For 11 crystals of space group Fm-3m, the table gives minimum direct gap and longitudinal speed of sound as calculated with PBEsol in VASP.

```
crystal    minimum direct gap (eV)  longitudinal speed of sound (km/s)
Rb2NaInF6                    5.419                                4.09
K2NaInF6                     5.382                                4.58
LaScAl2O6                    1.783                                8.54
Ca2MgSO6                     2.869                                8.71
Zn2FeH6                      2.035                                5.34
NaPF6                        7.232                                3.81
TaAlPb2O6                    2.617                                5.66
Ca2FeH6                      1.348                                6.69
Ba2YTaO6                     3.370                                6.12
Cs2NaInF6                    5.511                                3.68
Cs2GeF6                      6.288                                2.52
```

Ca2MgSO6 has the highest longitudinal speed of sound, 8.71 km/s, and Cs2GeF6 the lowest, 2.52 km/s. In most cases, the crystals with the higher longitudinal speed of sound have the smaller minimum direct gap.

One exception is Ca2MgSO6. Its longitudinal speed of sound is higher than that of Zn2FeH6, 8.71 km/s against 5.34 km/s, but its minimum direct gap is larger, 2.869 eV against 2.035 eV. Averaged over the 5 crystals that contain fluorine, the longitudinal speed of sound is 3.74 km/s, against 6.84 km/s for the others.